**Calculated values of surface energy and mean nearest-neighbour distance: films with (11-20) faces that contain nitrogen**

The table lists the surface energy and mean nearest-neighbour distance of 18 films with (11-20) faces that contain nitrogen, calculated with PET-MAD-S 1.6 in UPET.

```
crystal           crystal structure    film  surface energy (J/m²)  mean nearest-neighbour distance (Å)
AlB2N3(11-20)                  P3m1   8.2 Å                  1.232                               1.5610
ZrTiN2(11-20)                 P-6m2   7.6 Å                  2.582                               2.0887
TiMoN2(11-20)                 P-6m2   7.2 Å                  2.339                               2.0362
Hf3N2(11-20)                   R-3m  11.3 Å                  2.570                               2.1932
ZrHfCN(11-20)                  P3m1   4.8 Å                  3.019                               2.1262
VWN2(11-20)                   P-6m2   5.7 Å                  2.858                               2.0096
Li4IN(11-20)                   R-3m   5.8 Å                  0.181                               2.0701
TaVN2(11-20)                  P-6m2   8.6 Å                  3.336                               2.0407
ScInN2(11-20)                  R-3m   4.9 Å                  2.540                               2.1836
AlGaB2N4(11-20)                P3m1   5.8 Å                  0.407                               1.5473
WMoN(11-20)                     R3m   7.2 Å                  3.348                               2.0532
Sr2N(11-20)                    R-3m   9.5 Å                  0.643                               2.4153
ScAl2InN4(11-20)               P3m1   8.3 Å                  1.556                               1.9303
ScAlN2(11-20)                  R-3m   9.1 Å                  2.918                               1.9821
GaAlN2(11-20)                  P3m1   6.3 Å                  2.160                               1.8366
HfTiCN(11-20)                   R3m   9.4 Å                  3.499                               2.0868
GaAgBrN(11-20)                  R3m  10.0 Å                  0.281                               2.0980
Ta2CN(11-20)                   P3m1   4.8 Å                  1.823                               2.0157
```

Sr2N(11-20) has the largest mean nearest-neighbour distance in the table, at 2.4153 Å, while AlGaB2N4(11-20) has the smallest, at 1.5473 Å. In this table there is no clear relation between the mean nearest-neighbour distance and the surface energy. Although the mean nearest-neighbour distance is nearly equal for TiMoN2(11-20) and Li4IN(11-20) (2.0362 Å against 2.0701 Å), their surface energy differs markedly: 2.339 J/m² against 0.181 J/m².